**Calculated Fermi velocity and density of states near the Fermi level for elemental crystals**

Calculations with RPBE in PySCF 2.15.1 provide the Fermi velocity and density of states near the Fermi level of the 9 elemental crystals compiled below. The crystal structures had been relaxed beforehand with PBE.

```
crystal	mean Fermi velocity (×10⁵ m/s)	DOS within 0.2 eV of the Fermi level (states/eV per atom)
Ge (Pm-3m)	14.203	0.479
Ag (I4/mmm)	14.159	0.276
W (bcc)	8.120	0.444
K (bcc)	8.397	0.737
Ag (fcc)	14.115	0.271
Ag (Cmcm)	13.108	0.245
Ag (hcp)	13.738	0.278
Si (I4/mmm)	17.863	0.401
Si (I4_1/amd)	12.582	0.351
```

- Within the present data, the Fermi velocity gives no clear indication of the density of states near the Fermi level.
- Ge (14.203 ×10⁵ m/s) and Ag (fcc) (14.115 ×10⁵ m/s) are nearly matched in Fermi velocity. Their density of states near the Fermi level, by contrast, is 0.479 states/eV per atom and 0.271 states/eV per atom, respectively.
- With 17.863 ×10⁵ m/s, Si (I4/mmm) shows the highest Fermi velocity of the crystals listed, whereas W shows the lowest Fermi velocity, 8.120 ×10⁵ m/s.